## Computed density and formation energy across crystals of two elements

Here are 12 crystals of two elements with their density and formation energy. Every value was computed with PET-OMAD-S, and the runs were done in UPET 0.3.1.

<table>
<tr><th>crystal</th><th>density (g/cm³)</th><th>formation energy (eV/atom)</th></tr>
<tr><td>Sb4C3 (R-3m)</td><td>6.720</td><td>1.1702</td></tr>
<tr><td>CdAs (NiAs type)</td><td>7.046</td><td>0.1616</td></tr>
<tr><td>SiSn3 (I-42d)</td><td>6.645</td><td>0.1178</td></tr>
<tr><td>Zr3Hf (Cu3Au type)</td><td>8.524</td><td>0.0370</td></tr>
<tr><td>SiGe (Cm)</td><td>3.938</td><td>0.0144</td></tr>
<tr><td>Bi2Se3 (R-3m)</td><td>8.166</td><td>−0.0066</td></tr>
<tr><td>Ag3Pd (Cu3Au type)</td><td>11.136</td><td>−0.0409</td></tr>
<tr><td>Ta3As5 (Pmmm)</td><td>11.460</td><td>−0.1247</td></tr>
<tr><td>Mg3Sn (P6_3/mmc)</td><td>3.612</td><td>−0.1397</td></tr>
<tr><td>Ta2H (C2/m)</td><td>16.122</td><td>−0.1512</td></tr>
<tr><td>In6S7 (P2_1/m)</td><td>5.157</td><td>−0.5534</td></tr>
<tr><td>CdSe (zinc blende)</td><td>5.645</td><td>−0.5654</td></tr>
</table>

Ta2H stands out with the highest density in the table (16.122 g/cm³), and Mg3Sn has the lowest density (3.612 g/cm³). The formation energy does not follow the density in any obvious way here. Take Sb4C3 and SiSn3. Their density is almost the same, 6.720 g/cm³ and 6.645 g/cm³, but the formation energy comes out clearly different, 1.1702 eV/atom and 0.1178 eV/atom.